The table gives calculated band gaps for 8 crystals of space group C2/m. The calculations were done in the unnamed plane-wave code at the DD-RSH-CAM level. We did not relax the structures in this step. They had already been relaxed with HSE06. Only the mean atomic mass is not a calculated result here. It follows from the formula alone.

\begin{tabular}{lrr}
\hline
crystal & band gap (eV) & mean atomic mass (u) \\
\hline
CdPb5S6 & 1.209 & 112 \\
Cd5PbS6 & 1.281 & 80 \\
CdPbS2 & 1.306 & 96 \\
ScIn2Cu3O6 & 3.220 & 47 \\
Sc2InCu3O6 & 3.960 & 41 \\
SnO2 & 4.560 & 50 \\
ZrSnO4 & 6.743 & 46 \\
ZrO2 & 7.601 & 41 \\
\hline
\end{tabular}

The band gap ranges from 1.209 eV for CdPb5S6 up to 7.601 eV for ZrO2. Crystals with a larger band gap mostly have a lower mean atomic mass. ZrSnO4 and Sc2InCu3O6 depart from this pattern. The band gap is larger for ZrSnO4 (6.743 eV) than for Sc2InCu3O6 (3.960 eV), yet the mean atomic mass of ZrSnO4, at 46 u, is higher than the 41 u found for Sc2InCu3O6. On average, the band gap is 1.265 eV for the 3 crystals that contain lead and 5.217 eV for the rest.